Table of calculated Young's modulus and transverse speed of sound for crystals of space group P4/mmm that contain phosphorus

The Young's modulus and transverse speed of sound reported here for 17 crystals of space group P4/mmm that contain phosphorus are calculated values. They were obtained with MACE, using MACE-MPA-0.

```
crystal     Young's modulus (GPa)  transverse speed of sound (km/s)
TiNbPC                        292                               4.4
GaRh5P                        216                               2.8
Sc2PN                         213                               4.9
Y2PN                          179                               3.9
TaP4                          173                               3.4
NbP4                          167                               3.9
MgZr2P3Cl                     140                               3.8
CaMgNb2P4                     133                               3.5
La2PN                         130                               3.0
BaNbPO2                       130                               3.0
CaMgV2P4                      107                               3.5
Ca4AsPO                        94                               3.6
CaMnPBr                        74                               2.9
YPbPTe                         66                               2.0
Sc2PI3                         61                               2.3
Mg4PbBi2P2                     36                               1.6
CsMg4As2P                      34                               2.1
```

The highest Young's modulus in the table is found for TiNbPC, at 292 GPa, and the lowest for CsMg4As2P, at 34 GPa. In general, a higher transverse speed of sound is accompanied by a higher Young's modulus. Counter to this tendency, the Young's modulus of Ca4AsPO (94 GPa) is lower than that of GaRh5P (216 GPa), even though the transverse speed of sound of Ca4AsPO is higher (3.6 km/s vs 2.8 km/s). Descending the group in the series Sc2PN 213 GPa, Y2PN 179 GPa, La2PN 130 GPa leads to a lower Young's modulus at every step.